# Computed ionisation energy, electron affinity and minimum direct gap of films that contain germanium

This table records the calculated ionisation energy, electron affinity and minimum direct gap for 6 films that contain germanium. All calculations were done with HSE06@PBE in GPAW 26.7.0. All structures used here had first been relaxed with LDA.

| crystal | crystal structure | film | ionisation energy (eV) | electron affinity (eV) | minimum direct gap (eV) |
|---|---|---|---|---|---|
| SiGe3(10-10) | P6_3mc | 10.2 Å, H-capped | 4.757 | 3.3 | 1.50 |
| GeO2(0001) | P3_221 | 11.3 Å | 9.593 | 4.7 | 4.98 |
| SiGe4(100) | C2/m | 11.4 Å, H-capped | 4.902 | 3.3 | 1.76 |
| Zn2GeS4(101) | I-42m | 9.3 Å | 6.964 | 3.2 | 3.78 |
| ZnGeN2(100) | Pna2_1 | 10.8 Å | 6.390 | 4.0 | 2.38 |
| Cs2GeCl6(111) | Fm-3m | 11.4 Å | 7.510 | 3.9 | 3.58 |

A higher ionisation energy tended to go with a larger minimum direct gap in this set. The tendency did not hold for Cs2GeCl6(111) and Zn2GeS4(101). Although the ionisation energy of Cs2GeCl6(111) was higher (7.510 eV, compared with 6.964 eV), its minimum direct gap came out smaller (3.58 eV, compared with 3.78 eV). Of the crystals in the table, GeO2(0001) had the largest minimum direct gap, at 4.98 eV, and SiGe3(10-10) the smallest minimum direct gap, at 1.50 eV.